Worked example: the outward shift of the neighbours, gap between filled and empty levels and defect formation energy of oxygen vacancies

In this example we consider 13 oxygen vacancies. For each of them the outward shift of the neighbours, gap between filled and empty levels and defect formation energy were calculated at the PBE level using VASP 6.6.1, and the results are collected in the following table.

```json
[
  {"crystal": "Ta2O5", "crystal structure": "Pbam", "defect": "O vacancy (site 2 of 3), cell of 27 atoms", "mean outward shift of neighbours (Å)": 0.8, "gap between filled and empty levels (eV)": 0.859, "defect formation energy (eV)": 5.9},
  {"crystal": "Li6BrClO2", "crystal structure": "P4/mmm", "defect": "O vacancy, cell of 29 atoms", "mean outward shift of neighbours (Å)": 0.1, "gap between filled and empty levels (eV)": 1.567, "defect formation energy (eV)": 6.5},
  {"crystal": "AlGa2InO6", "crystal structure": "Cm", "defect": "O vacancy (next to 2 Al and 1 Ga), cell of 29 atoms", "mean outward shift of neighbours (Å)": 0.1, "gap between filled and empty levels (eV)": 1.123, "defect formation energy (eV)": 4.5},
  {"crystal": "AlGaIn2O6", "crystal structure": "P-6m2", "defect": "O vacancy (next to 3 Al), cell of 29 atoms", "mean outward shift of neighbours (Å)": 0.1, "gap between filled and empty levels (eV)": 0.000, "defect formation energy (eV)": 6.0},
  {"crystal": "Bi2S2O", "crystal structure": "–", "defect": "O vacancy, sheet, cell of 19 atoms", "mean outward shift of neighbours (Å)": 0.0, "gap between filled and empty levels (eV)": 0.025, "defect formation energy (eV)": 3.3},
  {"crystal": "YTaO4", "crystal structure": "P2/c", "defect": "O vacancy (4-fold site), cell of 23 atoms", "mean outward shift of neighbours (Å)": 0.0, "gap between filled and empty levels (eV)": 1.188, "defect formation energy (eV)": 5.9},
  {"crystal": "MgZnCdO3", "crystal structure": "P3m1", "defect": "O vacancy (next to 1 Mg and 3 Zn), cell of 23 atoms", "mean outward shift of neighbours (Å)": 0.0, "gap between filled and empty levels (eV)": 0.146, "defect formation energy (eV)": 4.4},
  {"crystal": "Ga2O3", "crystal structure": "C2/m", "defect": "O vacancy (site 1 of 3), cell of 29 atoms", "mean outward shift of neighbours (Å)": -0.1, "gap between filled and empty levels (eV)": 2.119, "defect formation energy (eV)": 0.8},
  {"crystal": "Hf2SiSnO8", "crystal structure": "Cmm2", "defect": "O vacancy (site 2 of 4), cell of 23 atoms", "mean outward shift of neighbours (Å)": -0.1, "gap between filled and empty levels (eV)": 2.594, "defect formation energy (eV)": 4.4},
  {"crystal": "NaO", "crystal structure": "P-62m", "defect": "O vacancy (site 1 of 2), cell of 35 atoms", "mean outward shift of neighbours (Å)": -0.1, "gap between filled and empty levels (eV)": 1.996, "defect formation energy (eV)": -1.0},
  {"crystal": "MgZn3O4", "crystal structure": "I-42m", "defect": "O vacancy, cell of 31 atoms", "mean outward shift of neighbours (Å)": -0.1, "gap between filled and empty levels (eV)": 1.309, "defect formation energy (eV)": 4.2},
  {"crystal": "YAuO2", "crystal structure": "P6_3/mmc", "defect": "O vacancy, −1.5% biaxial strain in the (0001) plane, cell of 31 atoms", "mean outward shift of neighbours (Å)": -0.2, "gap between filled and empty levels (eV)": 2.593, "defect formation energy (eV)": 3.6},
  {"crystal": "MgZnO2", "crystal structure": "P3m1", "defect": "O vacancy (site 8 of 8), cell of 47 atoms", "mean outward shift of neighbours (Å)": -0.2, "gap between filled and empty levels (eV)": 1.496, "defect formation energy (eV)": 3.7}
]
```

The table suggests a connection between defect formation energy and outward shift of the neighbours. Crystals with a higher defect formation energy usually show a larger outward shift of the neighbours as well. Not every crystal fits this picture. For the O vacancy in Hf2SiSnO8 the defect formation energy is 4.4 eV, which is higher than the 3.3 eV of the O vacancy in Bi2S2O, but for the O vacancy in Bi2S2O the outward shift of the neighbours is 0.0 Å, and that of the O vacancy in Hf2SiSnO8, −0.1 Å, is smaller. Although the O vacancy in Ta2O5 and the O vacancy in AlGaIn2O6 have almost equal defect formation energy, 5.9 eV and 6.0 eV, their values of outward shift of the neighbours are clearly different, 0.8 Å and 0.1 Å.

In what follows, the defects carry no charge. Their energies assume that atoms are exchanged with the pure elements.